### Computed values of ionisation energy, band gap and electron affinity for films with (10-10) faces

The table lists the ionisation energy, band gap and electron affinity of 10 films with (10-10) faces, as calculated with PBE in GPAW. The calculations were performed on structures previously relaxed at the PBEsol level.

| crystal | crystal structure | film | ionisation energy (eV) | band gap (eV) | electron affinity (eV) |
|---|---|---|---|---|---|
| Sr2MgH6(10-10) | P-3m1 | 9.4 Å | 2.8 | 1.54 | 1.218 |
| Ge(10-10) | P6_3/mmc | 6.9 Å, H-capped | 4.3 | 1.05 | 3.298 |
| InSb(10-10) | wurtzite | 12.0 Å | 4.4 | 0.67 | 3.715 |
| SiC(10-10) | P6_3mc | 10.7 Å, H-capped | 5.0 | 2.56 | 2.442 |
| CdTe(10-10) | wurtzite | 15.9 Å | 5.2 | 1.23 | 4.016 |
| GaP(10-10) | wurtzite | 6.6 Å | 5.3 | 1.51 | 3.808 |
| GaN(10-10) | wurtzite | 11.0 Å | 5.7 | 1.71 | 4.004 |
| Zn2TeS(10-10) | – | 7 Å, S at the surface | 5.9 | 1.92 | 3.983 |
| SiO2(10-10) | P3_121 | 10.0 Å | 7.6 | 4.02 | 3.589 |
| LiAuF6(10-10) | R-3 | 5.8 Å | 7.8 | 0.54 | 7.232 |

Of all entries, the electron affinity is largest for LiAuF6(10-10) (7.232 eV) and smallest for Sr2MgH6(10-10) (1.218 eV). Where the ionisation energy is higher, the electron affinity is, as a rule, larger too. This tendency is not followed by SiO2(10-10) and CdTe(10-10). Although SiO2(10-10) has the higher ionisation energy (7.6 eV against 5.2 eV), its electron affinity is smaller (3.589 eV against 4.016 eV).